Band gaps of crystals of three elements

For 9 crystals of three elements, band gaps as calculated with r2SCAN using Quantum ESPRESSO. Geometries come from a relaxation with PBEsol. Unlike the other columns, mean atomic mass follows directly from the formula.

```
crystal   structure  band gap (eV)  mean atomic mass (u)
Ti2TaMo3       Cmmm           0.00                 94.09
VWN2          P-3m1           0.00                 65.70
VW7N8          P3m1           0.00                 90.62
ZnCdO2         Cmmm           0.41                 52.45
YAl4N5         R-3m           0.74                 26.69
Ca2OsH6       Fm-3m           3.13                 30.71
ZnSiO3         Pnma           4.51                 28.29
YScF6         Fm-3m           7.83                 30.98
NaMgF3         Pnma           7.97                 20.86
```

For Ca2OsH6 and YScF6, mean atomic mass is nearly equal at 30.71 u and 30.98 u, yet band gap is 3.13 eV and 7.83 eV. Band gap tends to fall as mean atomic mass rises in this table. YScF6 and YAl4N5 go against this. YScF6 has the higher mean atomic mass (30.98 u against 26.69 u) but a larger band gap (7.83 eV against 0.74 eV).